# Table of formation energy, minimum optical phonon frequency, maximum zone-centre phonon frequency without LO shift and volume per atom: crystals that contain magnesium

Each of the 14 crystals that contain magnesium below was calculated with SevenNet-0 in SevenNet, and the table gives the resulting formation energy, minimum optical phonon frequency, maximum zone-centre phonon frequency without LO shift and volume per atom.

```json
[
  {"crystal": "CaMgFeH6 (F-43m)", "formation energy (eV/atom)": -0.4599, "min. optical phonon at Γ (cm⁻¹)": -344.90, "max. phonon at Γ, no LO shift (cm⁻¹)": 2028.85, "volume per atom (Å³)": 8.56},
  {"crystal": "Mg6ZnO7 (I4/mmm)", "formation energy (eV/atom)": -2.5315, "min. optical phonon at Γ (cm⁻¹)": 97.29, "max. phonon at Γ, no LO shift (cm⁻¹)": 571.47, "volume per atom (Å³)": 9.72},
  {"crystal": "Mg2TiSiO6 (R3)", "formation energy (eV/atom)": -2.8264, "min. optical phonon at Γ (cm⁻¹)": 196.52, "max. phonon at Γ, no LO shift (cm⁻¹)": 715.35, "volume per atom (Å³)": 9.78},
  {"crystal": "Mg2SiSnO6 (R3)", "formation energy (eV/atom)": -2.3828, "min. optical phonon at Γ (cm⁻¹)": 184.31, "max. phonon at Γ, no LO shift (cm⁻¹)": 675.08, "volume per atom (Å³)": 10.37},
  {"crystal": "Mg2ZrGeO6 (R3)", "formation energy (eV/atom)": -2.5854, "min. optical phonon at Γ (cm⁻¹)": 156.87, "max. phonon at Γ, no LO shift (cm⁻¹)": 648.68, "volume per atom (Å³)": 11.01},
  {"crystal": "MgHfO3 (R-3)", "formation energy (eV/atom)": -3.2128, "min. optical phonon at Γ (cm⁻¹)": 116.12, "max. phonon at Γ, no LO shift (cm⁻¹)": 626.22, "volume per atom (Å³)": 11.71},
  {"crystal": "MgZnO2 (P3m1)", "formation energy (eV/atom)": -2.0725, "min. optical phonon at Γ (cm⁻¹)": 81.62, "max. phonon at Γ, no LO shift (cm⁻¹)": 575.99, "volume per atom (Å³)": 12.31},
  {"crystal": "MgZnNF (P-6m2)", "formation energy (eV/atom)": -1.2343, "min. optical phonon at Γ (cm⁻¹)": 64.51, "max. phonon at Γ, no LO shift (cm⁻¹)": 415.27, "volume per atom (Å³)": 12.43},
  {"crystal": "Mg2HfTiO6 (I4mm)", "formation energy (eV/atom)": -2.8222, "min. optical phonon at Γ (cm⁻¹)": -175.18, "max. phonon at Γ, no LO shift (cm⁻¹)": 838.46, "volume per atom (Å³)": 13.65},
  {"crystal": "MgHfO3 (P4mm)", "formation energy (eV/atom)": -2.8948, "min. optical phonon at Γ (cm⁻¹)": 58.54, "max. phonon at Γ, no LO shift (cm⁻¹)": 628.82, "volume per atom (Å³)": 13.99},
  {"crystal": "MgZnSiSe4 (C2/m)", "formation energy (eV/atom)": -0.5434, "min. optical phonon at Γ (cm⁻¹)": -84.83, "max. phonon at Γ, no LO shift (cm⁻¹)": 384.85, "volume per atom (Å³)": 24.52},
  {"crystal": "MgSn4Se2S3 (Cm)", "formation energy (eV/atom)": -0.5912, "min. optical phonon at Γ (cm⁻¹)": 24.35, "max. phonon at Γ, no LO shift (cm⁻¹)": 228.11, "volume per atom (Å³)": 25.06},
  {"crystal": "Mg2Hg2Te3Se (Pmm2)", "formation energy (eV/atom)": -0.5601, "min. optical phonon at Γ (cm⁻¹)": 24.81, "max. phonon at Γ, no LO shift (cm⁻¹)": 236.91, "volume per atom (Å³)": 33.91},
  {"crystal": "Mg2ZnCd2Te5 (R3m)", "formation energy (eV/atom)": -0.6491, "min. optical phonon at Γ (cm⁻¹)": 21.35, "max. phonon at Γ, no LO shift (cm⁻¹)": 253.27, "volume per atom (Å³)": 34.19}
]
```

On the whole, the maximum zone-centre phonon frequency without LO shift falls as the volume per atom rises: where the volume per atom is larger, the maximum zone-centre phonon frequency without LO shift tends to be lower. This does not hold for Mg2HfTiO6 against Mg6ZnO7. With 13.65 Å³ its volume per atom is larger than the 9.72 Å³ of Mg6ZnO7, but its maximum zone-centre phonon frequency without LO shift is higher: 838.46 cm⁻¹ compared with 571.47 cm⁻¹. No crystal here has a volume per atom above that of Mg2ZnCd2Te5, which is 34.19 Å³, and none has one below that of CaMgFeH6, which is 8.56 Å³.

In the table of phonon frequencies, a negative value stands for an imaginary frequency. Where one appears, the structure is not stable in this form.